We calculated the density, formation energy and volume per atom of 10 crystals that contain bismuth with PET-OMat-S+D3(BJ). The runs were done in UPET 0.3.1. The table shows the results. The column for mean atomic mass follows directly from each formula.

```
crystal,mean atomic mass (u),density (g/cm³),formation energy (eV/atom),volume per atom (Å³)
Bi6Te7Se2 (C2/m),153.7,7.794,-0.2512,32.739
Bi3SbTe6 (C2/m),151.4,7.537,-0.2000,33.363
Cs5Sr2Bi3 (I4/mmm),146.7,4.846,-0.5169,50.256
Bi4AsTe4Cl (C2/m),145.7,7.705,-0.2605,31.395
BiSe (P-3m1),144.0,8.185,-0.3216,29.209
Ba3BiN (P6_3/mmc),127.0,6.182,-0.8467,34.112
In2Bi2Te3Se3 (Cm),126.7,7.074,-0.2404,29.751
BaLiBi (P-62m),117.8,5.979,-0.7873,32.705
Bi2Sb4Te3Se6 (C2/m),117.4,6.779,-0.2358,28.769
VBiC2 (P6_3mc),71.0,7.261,0.9589,16.235
```

The mean atomic mass and the volume per atom tend to rise together. A higher mean atomic mass mostly goes with a larger volume per atom. BiSe is an exception. Its mean atomic mass is higher than that of BaLiBi (144.0 u against 117.8 u). But its volume per atom is smaller: 29.209 Å³ against 32.705 Å³. A further exception is Bi6Te7Se2 compared with Cs5Sr2Bi3. The mean atomic mass of Bi6Te7Se2 is higher, 153.7 u compared with 146.7 u. Yet its volume per atom, 32.739 Å³, is smaller than the 50.256 Å³ of Cs5Sr2Bi3. The volume per atom is largest for Cs5Sr2Bi3 (50.256 Å³) and smallest for VBiC2 (16.235 Å³).